For 9 crystals of four elements I calculated the density, volume per atom and formation energy with PBE, using CP2K, and collected the results below. The mean atomic mass is simply taken from each formula and isn't part of the calculated results.

```
crystal,structure,density (g/cm³),mean atomic mass (u),volume per atom (Å³),formation energy (eV/atom)
Ca2MgGe2Pb,I-4,4.257,76.15,29.703,-0.288
GaIn2Sb2P,Imm2,5.112,95.64,31.065,-0.133
Si7Ge3SnC5,Cm,4.171,37.08,14.761,0.460
PdPt3SiGe3,Pm,11.741,117.20,16.576,-0.482
Ta2NbRuO8,Cmmm,8.094,56.99,11.692,-2.330
B4As2PN,R3m,4.299,29.76,11.495,0.020
Al8Cu2PtIr,P422,6.490,60.85,15.569,-0.422
In2CdTe2Se2,Ama2,5.232,107.88,34.240,-0.475
MnAlCoCu,P4mm,6.739,51.10,12.591,-0.214
```

In2CdTe2Se2 has the largest volume per atom in the table at 34.240 Å³, and B4As2PN the smallest at 11.495 Å³. Volume per atom and mean atomic mass tend to move together here. The crystals with a larger volume per atom mostly show a higher mean atomic mass. GaIn2Sb2P and PdPt3SiGe3 go against this. GaIn2Sb2P has the larger volume per atom of the two (31.065 Å³ against 16.576 Å³), yet its mean atomic mass is lower: 95.64 u against 117.20 u.